Below are the volume per atom and density of states near the Fermi level of 7 crystals that contain hafnium. We calculated them with r2SCAN, using the unnamed code. One column is different: the mean atomic mass is taken from the formula, not from the calculations.

| crystal | structure | mean atomic mass (u) | volume per atom (Å³) | DOS within 0.2 eV of the Fermi level (states/eV per atom) |
|---|---|---|---|---|
| ZrHf2TaN4 | P3m1 | 85.6 | 11.42 | 0.336 |
| ZrHfTi2Si4 | Pmmm | 59.7 | 16.05 | 0.489 |
| Zr3HfSi4 | Pmmm | 70.6 | 18.10 | 0.418 |
| HfTi2MoN4 | I-4m2 | 53.3 | 10.21 | 0.566 |
| ZrHf2WN4 | Cmmm | 86.0 | 11.28 | 0.310 |
| ZrHfC2 | P4/nmm | 73.4 | 12.78 | 0.126 |
| ZrHfTa2Si2 | Fmm2 | 114.6 | 17.23 | 0.515 |

Of all the crystals here, Zr3HfSi4 has the largest volume per atom: 18.10 Å³. At the other end sits HfTi2MoN4, with 10.21 Å³. Knowing the mean atomic mass of a crystal here does not help to guess its volume per atom. Split the table in two. The 3 crystals that contain silicon have a mean volume per atom of 17.13 Å³. The others have a mean of 11.42 Å³.

Calculations like these do not tell us whether every crystal here can be made. Some exist only on paper.